### Computed values: formation energy, density of states near the Fermi level and mean nearest-neighbour distance of crystals that contain tantalum

Here we look at 10 crystals that contain tantalum. For each one, the table gives the formation energy, density of states near the Fermi level and mean nearest-neighbour distance as calculated with r2SCAN+SOC using the unnamed code.

```json
[
  {"crystal": "Ta2AlW (P4_2/mmc)", "formation energy (eV/atom)": -0.1335, "DOS within 0.2 eV of the Fermi level (states/eV per atom)": 1.087, "mean nearest-neighbour distance (Å)": 2.615},
  {"crystal": "TaRu3 (Cu3Au type)", "formation energy (eV/atom)": -0.2039, "DOS within 0.2 eV of the Fermi level (states/eV per atom)": 1.055, "mean nearest-neighbour distance (Å)": 2.738},
  {"crystal": "TaMo7 (P4/mmm)", "formation energy (eV/atom)": -0.0719, "DOS within 0.2 eV of the Fermi level (states/eV per atom)": 0.482, "mean nearest-neighbour distance (Å)": 2.738},
  {"crystal": "Ta3C2 (P-3m1)", "formation energy (eV/atom)": -0.6565, "DOS within 0.2 eV of the Fermi level (states/eV per atom)": 0.480, "mean nearest-neighbour distance (Å)": 2.176},
  {"crystal": "TiTaAl5W (P4/mmm)", "formation energy (eV/atom)": -0.2498, "DOS within 0.2 eV of the Fermi level (states/eV per atom)": 0.435, "mean nearest-neighbour distance (Å)": 2.767},
  {"crystal": "Ta3MoC4 (Pmmm)", "formation energy (eV/atom)": -0.5229, "DOS within 0.2 eV of the Fermi level (states/eV per atom)": 0.384, "mean nearest-neighbour distance (Å)": 2.205},
  {"crystal": "HfTaVC3 (Imm2)", "formation energy (eV/atom)": -0.7612, "DOS within 0.2 eV of the Fermi level (states/eV per atom)": 0.380, "mean nearest-neighbour distance (Å)": 2.186},
  {"crystal": "HfTaNbC3 (Imm2)", "formation energy (eV/atom)": -0.8777, "DOS within 0.2 eV of the Fermi level (states/eV per atom)": 0.281, "mean nearest-neighbour distance (Å)": 2.247},
  {"crystal": "Ta2NbCN2 (Pm)", "formation energy (eV/atom)": -1.0177, "DOS within 0.2 eV of the Fermi level (states/eV per atom)": 0.215, "mean nearest-neighbour distance (Å)": 2.087},
  {"crystal": "Ta2WCN2 (Pm)", "formation energy (eV/atom)": -0.7451, "DOS within 0.2 eV of the Fermi level (states/eV per atom)": 0.131, "mean nearest-neighbour distance (Å)": 2.074}
]
```

As a general pattern, the formation energy tends to be higher where the mean nearest-neighbour distance is larger. Some crystals may not follow it. Not every pair follows it. Compare HfTaNbC3 and Ta3C2: the mean nearest-neighbour distance of HfTaNbC3 is 2.247 Å, that of Ta3C2 is 2.176 Å, but for the formation energy we find -0.8777 eV/atom for HfTaNbC3 and -0.6565 eV/atom for Ta3C2, so the formation energy of HfTaNbC3 is lower. Looking down the column, TiTaAl5W has the largest mean nearest-neighbour distance in the table (2.767 Å), while Ta2WCN2 has the smallest (2.074 Å). Whether all of these crystals can be made is not something these calculations show. Some of them exist only on paper.